**Calculated elastic constant C12, minimum optical phonon frequency, elastic constant C11 and elastic constant C44 of crystals of space group P4_2/mmc**

Calculations with PET-OMAD-S in UPET have now been completed for 7 crystals of space group P4_2/mmc, and the table presents the resulting elastic constant C12, minimum optical phonon frequency, elastic constant C11 and elastic constant C44.

| crystal | C12 (GPa) | min. optical phonon at Γ (cm⁻¹) | C11 (GPa) | C44 (GPa) |
|---|---|---|---|---|
| SrAgAs | 11.5 | -85 | 117.0 | 4.5 |
| PdS | 54.0 | 120 | 137.1 | 13.6 |
| AgGeAs | 42.8 | -62 | 137.9 | 3.9 |
| PtS | 67.0 | 106 | 183.2 | 26.5 |
| PdO | 98.9 | 157 | 212.5 | 29.1 |
| Ti2AlW | 99.7 | 110 | 252.5 | 45.1 |
| AlWMo2 | 121.0 | 127 | 464.3 | 110.1 |

Where the elastic constant C12 is higher, the minimum optical phonon frequency is usually higher too. One departure from the trend concerns PtS and PdS. With an elastic constant C12 of 67.0 GPa, PtS lies above PdS at 54.0 GPa, but its minimum optical phonon frequency, 106 cm⁻¹, is lower than that of PdS, 120 cm⁻¹. Among all entries, the minimum optical phonon frequency is highest for PdO, with 157 cm⁻¹, and lowest for SrAgAs, with -85 cm⁻¹.

Where a phonon frequency in the table is listed as negative, the frequency is in fact imaginary. This means that the crystal is not stable in the structure considered.